VASP calculations at the optB88-vdW level provide the net spin moment per atom and degree of spin polarisation near the Fermi level listed here for 7 crystals that contain manganese. Before these calculations, all structures were relaxed with r2SCAN. Mean atomic masses in the table follow from the formulas and are not results of the calculations.

| crystal | net moment per atom (μB) | mean atomic mass (u) | degree of spin polarisation (%) |
|---|---|---|---|
| Mn2GaAgTe4 (I-42m) | 1.242 | 99.73 | 4.50 |
| SrMnAuAs2 (I-4m2) | 0.804 | 97.87 | 65.19 |
| Mn4GeTe5 (R-3m) | 1.888 | 93.04 | 20.64 |
| SrMnAgAs2 (I-4m2) | 0.798 | 80.05 | 72.25 |
| MnCu2Sn (Cmcm) | 0.855 | 75.19 | 25.68 |
| SrMnCuAs2 (I-4m2) | 0.768 | 71.19 | 28.10 |
| SrMnNiAs2 (I-4m2) | 0.594 | 70.22 | 56.08 |

In most cases, the crystals whose net spin moment per atom is larger have a lower degree of spin polarisation near the Fermi level. SrMnAuAs2 and SrMnCuAs2 go against this tendency. The net spin moment per atom of SrMnAuAs2 is larger (0.804 μB against 0.768 μB), but its degree of spin polarisation near the Fermi level is higher (65.19 % against 28.10 %). Degree of spin polarisation near the Fermi level follows no single direction along SrMnCuAs2 28.10 %, SrMnAgAs2 72.25 %, SrMnAuAs2 65.19 %, where one element moves down its group. Degree of spin polarisation near the Fermi level ranges from 4.50 % for Mn2GaAgTe4 to 72.25 % for SrMnAgAs2. Of the crystals in the table, 4 contain arsenic. Their mean degree of spin polarisation near the Fermi level is 55.41 %, while the remaining ones average 16.94 %.